Results for films with (100) faces that contain lead: band gap, surface energy, mean nearest-neighbour distance and work function

Using the unnamed code at the PBEsol level, we calculated the band gap, surface energy, mean nearest-neighbour distance and work function of 6 films with (100) faces that contain lead. The results are tabulated below.

```
crystal,crystal structure,film,band gap (eV),surface energy (J/m²),mean nearest-neighbour distance (Å),work function (eV)
Ge2SnPb2C(100),I-4m2,8.3 Å,0.00,0.619,2.4808,4.41
PbSe2(100),I4/mcm,6.4 Å,0.00,0.381,2.5950,4.87
Sn4Pb(100),I-4m2,4.7 Å,0.00,0.423,2.9715,4.11
Pb3Te2S(100),I4/mmm,6.7 Å,0.00,0.443,2.9762,4.36
InPb4Te5(100),I4/mmm,4.5 Å,0.00,0.254,2.9948,4.08
La3Pb7(100),Cmmm,9.5 Å,0.00,0.756,3.2670,3.55
```

La3Pb7(100) tops the table for mean nearest-neighbour distance with 3.2670 Å, while Ge2SnPb2C(100) comes last with 2.4808 Å. Sorting the table by work function shows the mean nearest-neighbour distance generally decreasing, with some exceptions. For PbSe2(100) and Ge2SnPb2C(100) the pattern is reversed: PbSe2(100) has the larger work function (4.87 eV vs 4.41 eV) but the larger mean nearest-neighbour distance (2.5950 Å vs 2.4808 Å).